## Computed minimum optical phonon frequency, elastic constant C13, lattice parameter a and formation energy of crystals of space group P6_3/mmc that contain platinum

The table lists the minimum optical phonon frequency, elastic constant C13, lattice parameter a and formation energy of 8 crystals of space group P6_3/mmc that contain platinum, calculated with PBEsol in the unnamed code.

| crystal | min. optical phonon at Γ (cm⁻¹) | C13 (GPa) | a (Å) | formation energy (eV/atom) |
|---|---|---|---|---|
| MnPtGe | 60 | 86.48 | 4.2782 | -0.27 |
| YGaPt2 | 63 | 97.69 | 4.3305 | -1.05 |
| Mg2PtSn | 48 | 26.61 | 4.6029 | -0.58 |
| Ta2Al3Pt | 81 | 121.56 | 5.1480 | -0.62 |
| Nb2Al3Pt | 83 | 118.31 | 5.1804 | -0.69 |
| NbPt3 | 85 | 186.61 | 5.5418 | -0.67 |
| Ag3Pt | 67 | 103.12 | 5.6544 | 0.03 |
| PaPt3 | 56 | 159.77 | 5.6829 | -1.01 |

Crystals with a larger lattice parameter a generally have a higher elastic constant C13 as well. One departure from the trend concerns Ag3Pt and Ta2Al3Pt. The lattice parameter a is 5.6544 Å for Ag3Pt and 5.1480 Å for Ta2Al3Pt, while the elastic constant C13 is 103.12 GPa and 121.56 GPa respectively, so the elastic constant C13 of Ag3Pt is lower. NbPt3 shows the highest elastic constant C13 in the table (186.61 GPa), while Mg2PtSn shows the lowest elastic constant C13 (26.61 GPa).